**Oxygen vacancies: maximum shift of a host atom, defect formation energy, gap between filled and empty levels and outward shift of the neighbours**

For 17 oxygen vacancies, we calculated the maximum shift of a host atom, defect formation energy, gap between filled and empty levels and outward shift of the neighbours with r2SCAN, using VASP. The results are collected in the table below.

| crystal | crystal structure | defect | max. shift of a host atom (Å) | defect formation energy (eV) | gap between filled and empty levels (eV) | mean outward shift of neighbours (Å) |
|---|---|---|---|---|---|---|
| Rb3TaO8 | I-42m | O vacancy (site 1 of 2), cell of 23 atoms | 0.80 | 0.0 | 3.692 | −0.80 |
| Ta2O5 | C2/c | O vacancy (site 3 of 3), cell of 27 atoms | 0.13 | 2.4 | 0.759 | −0.01 |
| CdO | zinc blende | O vacancy, cell of 31 atoms | 0.24 | 2.6 | 1.297 | −0.24 |
| MgSe2O5 | Pbcn | O vacancy (site 2 of 3), cell of 31 atoms | 0.18 | 2.7 | 1.994 | −0.13 |
| In2O3 | R3m | O vacancy (site 2 of 3), cell of 34 atoms | 0.84 | 3.6 | 1.110 | −0.08 |
| MoPO5 | P4/n | O vacancy (1-fold site), cell of 27 atoms | 0.51 | 4.2 | 0.770 | 0.51 |
| GeSnO4 | Pnc2 | O vacancy (next to 1 Ge and 2 Sn), cell of 23 atoms | 0.38 | 4.3 | 1.766 | −0.07 |
| HfGe2SnO8 | Cmm2 | O vacancy (site 4 of 4), cell of 23 atoms | 0.42 | 4.6 | 1.750 | −0.05 |
| MgZnSnO4 | Imma | O vacancy (next to 1 Mg, 2 Sn and 1 Zn), cell of 27 atoms | 0.15 | 5.0 | 1.575 | 0.01 |
| AlAgO2 | R-3m | O vacancy, cell of 27 atoms | 0.52 | 5.1 | 1.136 | −0.06 |
| SiCO4 | P2_1 | O vacancy (site 3 of 4), cell of 23 atoms | 0.34 | 5.2 | 6.040 | −0.22 |
| LaYP2O8 | I-4m2 | O vacancy (site 1 of 2), cell of 35 atoms | 0.15 | 5.3 | 4.173 | −0.10 |
| BaTi2PbO6 | Amm2 | O vacancy (site 2 of 4), cell of 29 atoms | 0.24 | 5.4 | 0.402 | 0.14 |
| MgZnO2 | R-3m | O vacancy, cell of 27 atoms | 0.24 | 5.7 | 2.996 | −0.07 |
| Y2TaNbO8 | C2 | O vacancy (site 1 of 4), cell of 23 atoms | 0.10 | 6.2 | 1.227 | −0.01 |
| Zr2HfTiO8 | Cm | O vacancy (site 7 of 8), cell of 35 atoms | 0.10 | 6.4 | 0.349 | 0.02 |
| YScSi2O7 | C2 | O vacancy (site 2 of 4), cell of 32 atoms | 0.19 | 6.5 | 3.219 | −0.19 |

- In most cases, the crystal with the larger outward shift of the neighbours has the smaller gap between filled and empty levels.
- Against the tendency, the gap between filled and empty levels of the O vacancy in MgZnO2 is larger than that of the O vacancy in CdO (2.996 eV against 1.297 eV), even though the O vacancy in MgZnO2 has the larger outward shift of the neighbours (−0.07 Å against −0.24 Å).
- Of all entries, the O vacancy in SiCO4 has the largest gap between filled and empty levels (6.040 eV), while the O vacancy in Zr2HfTiO8 has the smallest (0.349 eV).